Calculated bulk modulus, transverse speed of sound, shear modulus and formation energy of crystals that contain selenium

Given below are bulk modulus, transverse speed of sound, shear modulus and formation energy of 7 crystals that contain selenium, as calculated with PBEsol using the unnamed code.

| crystal | structure | bulk modulus (GPa) | transverse speed of sound (km/s) | shear modulus (GPa) | formation energy (eV/atom) |
|---|---|---|---|---|---|
| GeSn2TeSe3 | Cm | 46.56 | 1.6 | 15.71 | -0.2664 |
| HfTiSe4 | P2_1 | 54.05 | 2.1 | 29.91 | -1.0914 |
| Cd6SeS5 | Cm | 59.70 | 1.9 | 17.25 | -0.6290 |
| CdPbSeS | P4/mmm | 62.23 | 2.0 | 28.88 | -0.4444 |
| Zn3Hg3Se2S4 | P3m1 | 63.06 | 1.8 | 21.20 | -0.4441 |
| HfZnCu2Se4 | I-4 | 70.44 | 1.6 | 15.95 | -0.5719 |
| Th4SeS3O4 | I4mm | 142.49 | 2.7 | 68.16 | -3.0813 |

A higher formation energy mostly goes with a lower transverse speed of sound here. Against this trend, the transverse speed of sound of Zn3Hg3Se2S4 (1.8 km/s) is higher than that of HfZnCu2Se4 (1.6 km/s), even though the formation energy of Zn3Hg3Se2S4 (-0.4441 eV/atom) is higher than that of HfZnCu2Se4 (-0.5719 eV/atom). The formation energy ranges from -3.0813 eV/atom for Th4SeS3O4 to -0.2664 eV/atom for GeSn2TeSe3.